### Reading a table of formation energy, longitudinal speed of sound, Young's modulus and Debye temperature for crystals that contain niobium

Each row of the table is one of 9 crystals that contain niobium, and the columns give the formation energy, longitudinal speed of sound, Young's modulus and Debye temperature. These values were obtained by calculation with MACE-MPA-0 in MACE.

```
crystal      structure  formation energy (eV/atom)  longitudinal speed of sound (km/s)  Young's modulus (GPa)  elastic Debye temperature (K)
Ta2NbW3           Cmm2                      -0.023                                4.83                    232                         298.02
TaNb3Cr8          P3m1                      -0.052                                5.89                    182                         387.31
NbCo4W           F-43m                      -0.063                                5.55                    230                         395.11
TiTaNbCo9         P4mm                      -0.220                                6.00                    266                         469.00
Ta2NbSi4Ge2         C2                      -0.409                                6.76                    334                         523.64
ZrNb3C2N2           Pm                      -0.636                                7.37                    238                         504.54
TaNb2N5         Cmc2_1                      -0.916                                6.39                    172                         429.86
ZrNbCN          P4/nmm                      -1.167                                8.13                    383                         656.07
SrCaNb2O6         Pmm2                      -2.870                                6.88                    160                         484.67
```

A crystal with a higher formation energy will, more often than not, have a lower longitudinal speed of sound. The trend breaks for TaNb3Cr8 and NbCo4W: TaNb3Cr8 has a higher formation energy (-0.052 eV/atom, against -0.063 eV/atom for NbCo4W), but the longitudinal speed of sound of TaNb3Cr8 is higher, at 5.89 km/s against 5.55 km/s. Averaged over the 5 crystals that contain tantalum, the formation energy is -0.324 eV/atom, compared with -1.184 eV/atom for the remaining crystals.